# Table of lattice parameter a, density and formation energy for crystals of space group P4/mmm that contain cobalt

Lattice parameter a, density and formation energy were calculated for 8 crystals of space group P4/mmm that contain cobalt with optB86b-vdW in VASP and are collected below. Note on mean atomic mass: derived from the formula only.

```
crystal  a (Å)  density (g/cm³)  mean atomic mass (u)  formation energy (eV/atom)
RbCoF3    4.08              4.8                 40.28                     -2.3031
TlCoF3    4.09              7.6                 64.06                     -1.8247
Al2Co     4.09              4.2                 37.63                     -0.4338
Ta2CoRu   3.04             14.5                130.48                     -0.1972
Nb2CoRu   3.03              9.5                 86.45                     -0.0891
Co2NiSn   3.69              9.7                 73.82                      0.0084
CoRuMo2   2.70             10.7                 87.98                      0.0475
MnFeCo6   3.48              9.2                 58.05                      0.0542
```

Crystals with a higher density mostly have a smaller lattice parameter a. TlCoF3 vs RbCoF3: the density of TlCoF3 is higher (7.6 g/cm³ vs 4.8 g/cm³), its lattice parameter a larger (4.09 Å vs 4.08 Å). Contrary to the trend. Mean lattice parameter a: 2.92 Å for the 3 crystals that contain ruthenium, 3.89 Å for the others.